A look at mean nearest-neighbour distance, minimum direct gap and effective hole mass in crystals of space group C2

For 14 crystals of space group C2, the mean nearest-neighbour distance, minimum direct gap and effective hole mass shown below come from calculations with PBE, run in GPAW.

| crystal | mean nearest-neighbour distance (Å) | minimum direct gap (eV) | hole mass (mₑ) |
|---|---|---|---|
| Al5Sb2As3 | 2.529 | 1.4 | 0.22 |
| Al7As4P3 | 2.417 | 1.7 | 0.28 |
| Al2Ag2TeSe3 | 2.518 | 1.0 | 0.31 |
| Zr3Ge3N8 | 1.910 | 1.7 | 1.00 |
| BiSbS3 | 2.537 | 1.6 | 1.07 |
| CdHg5S6 | 2.410 | 1.3 | 1.63 |
| CdSi2SnO7 | 1.738 | 2.8 | 1.86 |
| Al4N3F3 | 1.886 | 3.1 | 1.99 |
| LaYTa2O8 | 1.989 | 4.1 | 2.05 |
| Sb2AsPO10 | 1.724 | 2.2 | 2.37 |
| LuYSi2O7 | 1.758 | 4.8 | 2.63 |
| SrZrAl6O12 | 1.815 | 3.3 | 2.74 |
| Zr3Hf3Ti2O16 | 1.984 | 3.4 | 3.34 |
| Ge2CO6 | 1.565 | 3.5 | 3.69 |

By and large, the larger the mean nearest-neighbour distance, the smaller the effective hole mass. Not every pair fits. With a mean nearest-neighbour distance of 1.984 Å, Zr3Hf3Ti2O16 is ahead of CdSi2SnO7 at 1.738 Å, but its effective hole mass of 3.34 mₑ is larger than the 1.86 mₑ of CdSi2SnO7. Looking at mean nearest-neighbour distance alone, BiSbS3 leads with 2.537 Å, and Ge2CO6 trails with 1.565 Å.